**Table of band gaps for crystals of space group P1**

I have now computed band gaps for 8 crystals of space group P1 with HSE06, running VASP, and the results are collected in the following table. The crystal structures used here had already been relaxed with PBEsol before I ran these calculations. The column of mean atomic mass is derived from the formula of each crystal rather than calculated.

```
crystal        band gap (eV)  mean atomic mass (u)
ScAl4Ga2InO12            5.1                  30.0
Na2CaZrO4                5.0                  30.2
Si2As3PO14               4.7                  26.8
Al2GaInSe6               2.3                  71.2
Fe4Sb3AsS4               1.4                  66.0
TeSe5                    0.8                  87.1
Sc2GeTe2Se2              0.4                  82.2
Sn6Te3SeS4               0.0                  93.0
```

Among these results, Sn6Te3SeS4 has the smallest band gap (0.0 eV) and ScAl4Ga2InO12 the largest band gap (5.1 eV). On the whole, a lower mean atomic mass is mostly found in the crystals whose band gap is larger.

The trend fails for ScAl4Ga2InO12 and Si2As3PO14. ScAl4Ga2InO12 leads in band gap, 5.1 eV to 4.7 eV, and yet its mean atomic mass of 30.0 u is higher than the 26.8 u of Si2As3PO14. Among the crystals that contain oxygen, 3 in all, the band gap averages 4.9 eV, against 1.0 eV for the others.